Here are 6 crystals of space group Cmm2, each with its transverse speed of sound and shear modulus. None of these numbers is measured. They come from PBE calculations that I ran in the unnamed code.

\begin{tabular}{lrr}
\hline
crystal & transverse speed of sound (km/s) & shear modulus (GPa) \\
\hline
BaZrAg2Te4 & 1.3 & 8.73 \\
ZrTi2Pb3O9 & 2.1 & 32.13 \\
Ga2In2AsP3 & 2.8 & 36.98 \\
NbWMo2 & 3.0 & 109.59 \\
Al2In2AsP3 & 3.1 & 36.38 \\
HfSiGeSnO8 & 4.1 & 113.57 \\
\hline
\end{tabular}

The highest transverse speed of sound in the table belongs to HfSiGeSnO8, at 4.1 km/s, and the lowest to BaZrAg2Te4, at 1.3 km/s. The shear modulus and the transverse speed of sound largely move in step: the higher the one, the higher the other, as a rule. Ga2In2AsP3 and Al2In2AsP3 break the pattern. With 36.98 GPa, Ga2In2AsP3 has the higher shear modulus (against 36.38 GPa for Al2In2AsP3), while its transverse speed of sound of 2.8 km/s is lower than the 3.1 km/s of Al2In2AsP3.